The table lists the density of states near the Fermi level, density and lattice parameter a of 11 crystals of space group P-62m, calculated with WC in SIESTA. The column for mean atomic mass is derived from the formula of each crystal and involves no calculation.

| crystal | DOS within 0.2 eV of the Fermi level (states/eV per atom) | density (g/cm³) | mean atomic mass (u) | a (Å) |
|---|---|---|---|---|
| YMgPt | 0.76 | 8.185 | 103 | 7.329 |
| ZrNiCu | 0.73 | 8.116 | 71 | 6.664 |
| NbMnSi | 0.71 | 7.196 | 59 | 6.377 |
| TaMo2N3 | 0.53 | 11.187 | 69 | 5.002 |
| NbCrSi | 0.52 | 6.935 | 58 | 6.606 |
| Sc3TiO6 | 0.48 | 3.318 | 28 | 6.304 |
| Y3TiO6 | 0.48 | 4.034 | 41 | 6.790 |
| La3TiO6 | 0.44 | 4.620 | 56 | 7.270 |
| Ni2Si | 0.42 | 7.494 | 48 | 6.442 |
| Pd2Si | 0.20 | 9.534 | 80 | 6.520 |
| Pt2Si | 0.20 | 15.946 | 139 | 6.533 |

Knowing the mean atomic mass of a crystal here says little about its lattice parameter a. Of the crystals in the table, YMgPt has the largest lattice parameter a, at 7.329 Å, and TaMo2N3 has the smallest lattice parameter a, at 5.002 Å.